## Crystals of space group I4/mmm: basal-plane Drude plasma energy, mean nearest-neighbour distance, elastic constant C44 and basal-plane product of resistivity and mean free path

The basal-plane Drude plasma energy, mean nearest-neighbour distance, elastic constant C44 and basal-plane product of resistivity and mean free path below were calculated for 7 crystals of space group I4/mmm with PBEsol, using the unnamed code.

```
crystal   basal-plane Drude plasma energy (eV)  mean nearest-neighbour distance (Å)  C44 (GPa)  basal-plane product of resistivity and mean free path (×10⁻¹⁶ Ω m²)
ZrCu2Si2                                  3.18                               2.4143         79                                                                25.45
Ti2GaCu                                   5.27                               2.7149        110                                                                 6.58
HfH2                                      4.02                               2.0304         44                                                                18.99
V3Pd2                                     5.05                               2.5479         77                                                                 7.68
Ru2Ge3                                    4.68                               2.5867         72                                                                10.32
SrGe4                                     7.61                               2.7761          7                                                                 8.67
Ti3Cu2                                    4.46                               2.6030         88                                                                 7.27
```

Of all entries, SrGe4 has the largest mean nearest-neighbour distance (2.7761 Å) and HfH2 the smallest mean nearest-neighbour distance (2.0304 Å). In most cases, a crystal with a larger mean nearest-neighbour distance also has a higher basal-plane Drude plasma energy. Ti3Cu2 and V3Pd2 are an exception. With 2.6030 Å against 2.5479 Å, Ti3Cu2 has the larger mean nearest-neighbour distance, yet its basal-plane Drude plasma energy of 4.46 eV is lower than the 5.05 eV of V3Pd2.